**Calculated volume per atom and longitudinal speed of sound for crystals that contain sulfur**

Below are the volume per atom and longitudinal speed of sound of 10 crystals that contain sulfur, all computed with PBEsol using the unnamed plane-wave code.

| crystal | volume per atom (Å³) | longitudinal speed of sound (km/s) |
|---|---|---|
| Cu2HgSiSeS3 (Cm) | 19.531 | 4.6 |
| In2Cu2Se3S (C2) | 23.188 | 4.2 |
| Cd4SO3 (Pm-3m) | 14.639 | 4.9 |
| Zn6Se5S (C2/m) | 17.880 | 4.7 |
| ZrHfS4 (I-4m2) | 22.812 | 4.6 |
| ScS (NiAs type) | 17.355 | 7.4 |
| Cd6Se5S (R3) | 27.522 | 3.6 |
| Sn3PbSe2S2 (P4/mmm) | 25.534 | 4.0 |
| Be3CuS4 (P-43m) | 14.866 | 6.5 |
| Zn2GaAgS4 (I-42m) | 20.057 | 5.0 |

At 7.4 km/s, the longitudinal speed of sound of ScS is the highest in the table. At 3.6 km/s, that of Cd6Se5S is the lowest. On the whole, the volume per atom is smaller where the longitudinal speed of sound is higher. One exception is ScS compared with Cd4SO3: a higher longitudinal speed of sound (7.4 km/s against 4.9 km/s), but a larger volume per atom (17.355 Å³ against 14.639 Å³). Of the crystals, 5 contain selenium. Their mean longitudinal speed of sound is 4.2 km/s, against 5.7 km/s for the others.